This table lists the minimum direct gaps of 11 crystals that contain sulfur, calculated with SCAN in VASP 6.6.1. The mean atomic mass is determined by the formula and is therefore independent of the method used.

```
crystal             mean atomic mass (u)  minimum direct gap (eV)
MgS (zinc blende)                     28                    4.174
Zn3Se2S (P3m1)                        64                    1.887
LaSO (Cmce)                           62                    2.423
Al2GaInS6 (P-3m1)                     43                    1.538
SnS2 (Fd-3m)                          61                    1.575
Pb2TeS (P3m1)                        144                    1.126
ZnAlPS (R3m)                          39                    2.602
In2S3 (Imm2)                          65                    1.282
AgGaS2 (I-42d)                        60                    1.449
LuScAl2S6 (P2_1/c)                    47                    1.477
Zn2TeS (P-4m2)                        73                    1.348
```

- The minimum direct gap ranges from 1.126 eV for Pb2TeS to 4.174 eV for MgS.
- Across the table, the minimum direct gap mostly falls as the mean atomic mass rises, though not in every case.
- The tendency does not hold for Zn3Se2S and AgGaS2. Although the mean atomic mass of Zn3Se2S is higher (64 u compared with 60 u), its minimum direct gap, 1.887 eV, is larger than that of AgGaS2, 1.449 eV.